This table holds calculated values of the effective hole mass, minimum direct gap and effective electron mass for 9 crystals of three elements, obtained with r2SCAN in VASP 6.6.1. The crystal structures come from an earlier relaxation with PBEsol. We take the mean atomic mass directly from the formula rather than from the calculations.

| crystal | structure | hole mass (mₑ) | minimum direct gap (eV) | electron mass (mₑ) | mean atomic mass (u) |
|---|---|---|---|---|---|
| Al2SbAs | P-4m2 | 0.2 | 1.1 | 0.2 | 62.66 |
| Ta2PbO6 | P-31m | 0.6 | 3.5 | 1.0 | 73.90 |
| Al4AsP3 | R3m | 0.4 | 2.6 | 0.3 | 34.47 |
| ScInN2 | R3m | 0.9 | 1.7 | 0.2 | 46.95 |
| Al2CdS4 | spinel | 0.7 | 3.0 | 0.4 | 42.09 |
| AlInP2 | R3m | 0.3 | 2.2 | 0.3 | 50.94 |
| LaScO3 | P2/m | 1.6 | 3.5 | 1.2 | 46.37 |
| Li3SbO4 | I4/mmm | 1.3 | 2.9 | 0.6 | 25.82 |
| NaNbSe2 | P6_3/mmc | 0.7 | 1.4 | 0.5 | 68.46 |

The 3 crystals that contain oxygen have a mean minimum direct gap of 3.3 eV, the others a mean of 2.0 eV. Where the minimum direct gap is larger, the effective electron mass is mostly larger too. Al4AsP3 and NaNbSe2 go against this tendency: Al4AsP3 has the larger minimum direct gap (2.6 eV against 1.4 eV), yet its effective electron mass is smaller (0.3 mₑ against 0.5 mₑ).